VASP 6.6.1 calculations with PBE give the density and volume per atom listed here for 17 crystals that contain nitrogen. The atomic mass column is taken from the chemical formula alone.

```
crystal	structure	density (g/cm³)	mean atomic mass (u)	volume per atom (Å³)
Hf2Nb3C2N3	Imm2	10.22	70.17	11.402
Nb2VN3	P-62m	7.67	46.46	10.064
Al2InSb2N	I-4m2	5.11	71.05	23.082
Al2InAs2N	Imm2	4.55	55.44	20.234
Al4In4P3N5	Pm	4.55	45.64	16.651
Al3InAs2N2	P3m1	4.33	46.70	17.903
TaWN	P3m1	16.13	126.27	12.997
Al2GaBN4	Aem2	4.13	23.82	9.571
MgZnIn4N4F4	F-43m	5.43	48.64	14.863
Al2GaPN2	P2_1	3.71	30.45	13.637
Ta3Nb3C2N4	Pm	10.58	75.13	11.787
HfTiTaN3	Imm2	11.56	74.89	10.753
AlNiBN	P4/nmm	4.81	27.62	9.534
Y3InN4	R-3m	6.35	54.70	14.292
Ta2CrRuN4	P3m1	9.71	71.37	12.205
Ga10As4PN5	Pm	5.33	54.90	17.095
In4P3N	P-43m	5.00	70.78	23.513
```

Density ranges from 3.71 g/cm³ for Al2GaPN2 to 16.13 g/cm³ for TaWN. A higher mean atomic mass is mostly found in crystals whose density is higher. The trend fails for Nb2VN3 against Al2InAs2N. Density: 7.67 g/cm³ and 4.55 g/cm³. Mean atomic mass: 46.46 u and 55.44 u. So Nb2VN3 has the higher density, yet its mean atomic mass is lower. More room per atom explains why Al2InAs2N is less dense than Nb2VN3 even with heavier atoms: the volume per atom is 20.234 Å³ for Al2InAs2N and 10.064 Å³ for Nb2VN3. The 4 crystals that contain tantalum have a mean density of 12.00 g/cm³, the others one of 5.48 g/cm³.